**Calculated elastic constant C44 and density of crystals that contain niobium**

The table below lists the elastic constant C44 and density of 8 crystals that contain niobium, which I calculated with PBEsol in the unnamed plane-wave code.

| crystal | structure | C44 (GPa) | density (g/cm³) |
|---|---|---|---|
| Ba2NbBiO6 | P4/mmm | 42 | 7.17 |
| NbVN2 | P-6 | 244 | 7.47 |
| NbCo3 | Cu3Au type | 179 | 9.70 |
| Ti3Nb3Bi2 | R32 | 47 | 9.51 |
| NbRu2 | I4/mmm | 49 | 10.99 |
| SrNbO3 | cubic perovskite | 61 | 5.85 |
| Ti2NbN3 | I4/mmm | 145 | 6.55 |
| NbNi4P2 | P4_2/mnm | 116 | 8.07 |

I find the highest density for NbRu2, at 10.99 g/cm³, and the lowest for SrNbO3, at 5.85 g/cm³. If there is a connection between elastic constant C44 and density in these crystals, the table does not show it clearly.